### Table of minimum direct gap and formation energy for crystals that contain zirconium

We calculated the minimum direct gap and formation energy of 12 crystals that contain zirconium. The method was r2SCAN+D3(BJ)-ATM, and the program was the unnamed code.

| crystal | minimum direct gap (eV) | formation energy (eV/atom) |
|---|---|---|
| Zr3SnS8 (Imm2) | 0.66 | −1.299 |
| SrCaZr2O6 (Cmmm) | 3.92 | −3.582 |
| ZrHfS4 (P2/m) | 1.43 | −1.882 |
| Zr4HfO10 (Immm) | 4.04 | −3.734 |
| Zr3Se4S2 (C2/m) | 1.43 | −1.680 |
| Zr4TiO10 (Immm) | 2.30 | −3.576 |
| ZrSO (P4/nmm) | 1.16 | −2.858 |
| ZrHfO4 (Cmmm) | 4.22 | −3.746 |
| ZrHfSn2S8 (Pm) | 1.63 | −1.208 |
| ZrSiO4 (F-43m) | 5.45 | −3.183 |
| ZrSiO4 (P2/c) | 4.39 | −3.114 |
| ZrHfO4 (P2/c) | 4.79 | −3.749 |

The minimum direct gap and the formation energy tend to move in opposite ways. A larger minimum direct gap usually comes with a lower formation energy. Among the departures from this tendency is ZrHfSn2S8. Its minimum direct gap of 1.63 eV exceeds the 1.16 eV of ZrSO, whereas its formation energy (−1.208 eV/atom) is higher than the −2.858 eV/atom found for ZrSO.

The mean minimum direct gap is 1.26 eV for the 5 crystals that contain sulfur, and 4.16 eV for the rest. The minimum direct gap is largest for ZrSiO4 (F-43m) (5.45 eV) and smallest for Zr3SnS8 (0.66 eV).